Below are calculated values of distance to the site's neighbours, density of states near the Fermi level, change in volume per atom and substitution energy for 12 point defects in crystals that contain molybdenum. The calculations used PBEsol in the unnamed code.

```
crystal,crystal structure,defect,mean distance to neighbours (Å),DOS within 0.4 eV of the Fermi level (states/eV per atom),change in volume (%),substitution energy (eV)
Nb4WMo3,P4/mmm,"Mn-doped, cell of 32 atoms",2.73,0.67,-0.8,0.219
TiAl4Mo,C2/m,"W-doped, cell of 24 atoms",2.80,0.48,0.0,0.597
Mo5Si3,I4/mcm,"Al-doped, cell of 48 atoms",2.58,0.63,0.4,0.775
W3Mo2N5,Cm,"Ta-doped, cell of 30 atoms",2.17,0.50,0.4,-2.104
Mo3Ge,Pm-3n,"Nb-doped, cell of 32 atoms",2.86,0.50,0.4,-0.510
Co3Mo,P6_3/mmc,"Nb-doped, cell of 24 atoms",2.54,0.90,0.7,-0.529
MoP,WC type,"Zr-doped, cell of 36 atoms",2.51,0.42,1.3,-0.722
TaW5Mo2,Pm,"Bi-doped, cell of 32 atoms",2.82,0.48,1.3,3.199
ZrHf3Mo2N6,R3,"Pb-doped, cell of 48 atoms",2.54,0.38,1.4,5.664
MoP2,Cmc2_1,"Sb-doped, cell of 36 atoms",2.40,0.18,1.9,1.672
W2MoSi6,C2/m,"Bi-doped, cell of 45 atoms",2.74,0.15,2.2,4.171
Re3MoTe4S4,R3m,"Sb-doped, cell of 48 atoms",2.63,0.28,3.1,3.033
```

In this table, the change in volume per atom tends to be smaller where the density of states near the Fermi level is higher. Nb-doped Co3Mo has a higher density of states near the Fermi level than W-doped TiAl4Mo, at 0.90 states/eV per atom against 0.48 states/eV per atom. Yet its change in volume per atom is larger, at 0.7 % against 0.0 %. Of all entries, Nb-doped Co3Mo shows the highest density of states near the Fermi level (0.90 states/eV per atom). The lowest density of states near the Fermi level belongs to Bi-doped W2MoSi6 (0.15 states/eV per atom). Defect energies refer to neutral defects. The reference for added or removed atoms is the pure elements.